For 11 crystals of space group I-43d that contain antimony, VASP calculations at the PBE+U level give the maximum atomic spin moment, formation energy and lattice parameter a shown below.

```
crystal,max. spin moment of an atom (μB),formation energy (eV/atom),a (Å)
Gd3Au3Sb4,6.91,-0.826,10.009
Gd3Cu3Sb4,6.92,-0.722,9.671
Eu3Au3Sb4,6.72,-0.698,10.327
Eu3Zn3Sb4,6.74,-0.642,10.194
Eu3Rh3Sb4,6.71,-0.630,10.014
Eu3Mg3Sb4,6.76,-0.622,10.610
Eu3Cu3Sb4,6.71,-0.550,9.973
Eu3Ag3Sb4,6.73,-0.542,10.379
Eu3Ni3Sb4,6.70,-0.534,9.790
Eu3Ir3Sb4,6.70,-0.510,10.010
Eu3Co3Sb4,6.70,-0.344,9.799
```

By and large, the crystals with the larger maximum atomic spin moment are those with the lower formation energy. Eu3Mg3Sb4 and Eu3Au3Sb4 break the pattern. The maximum atomic spin moment of Eu3Mg3Sb4 is larger (6.76 μB against 6.72 μB), but its formation energy is higher (−0.622 eV/atom against −0.698 eV/atom).